Ionisation energy and electron affinity of films that contain indium

For 8 films that contain indium we calculated the ionisation energy and electron affinity with PBE+D3, running CP2K 2026.2, and the results are summarised below.

| crystal | crystal structure | film | ionisation energy (eV) | electron affinity (eV) |
|---|---|---|---|---|
| Ga2In2AsPN2(11-20) | – | 8 Å, P at the surface | 5.2 | 4.7 |
| InP(10-10) | wurtzite | 7.2 Å | 5.2 | 4.0 |
| GaInSbP(11-20) | R3m | 4.2 Å | 5.1 | 3.8 |
| GaInAsN(11-20) | – | 8 Å, As at the surface | 5.1 | 4.5 |
| Ga2In2SbAsN2(11-20) | – | 8 Å, Sb at the surface | 4.8 | 4.4 |
| InSb(11-20) | wurtzite | 11.7 Å | 4.6 | 3.9 |
| In3Sb2As(010) | Imm2 | 13.8 Å | 4.5 | 4.3 |
| GaIn2Sb3(010) | Imm2 | 13.5 Å | 4.4 | 4.1 |

The ionisation energy and the electron affinity do not appear to be related here in any clear way. The 4 crystals that contain arsenic have a mean electron affinity of 4.5 eV, against 3.9 eV for the rest. The largest electron affinity belongs to Ga2In2AsPN2(11-20) (4.7 eV), the smallest electron affinity to GaInSbP(11-20) (3.8 eV).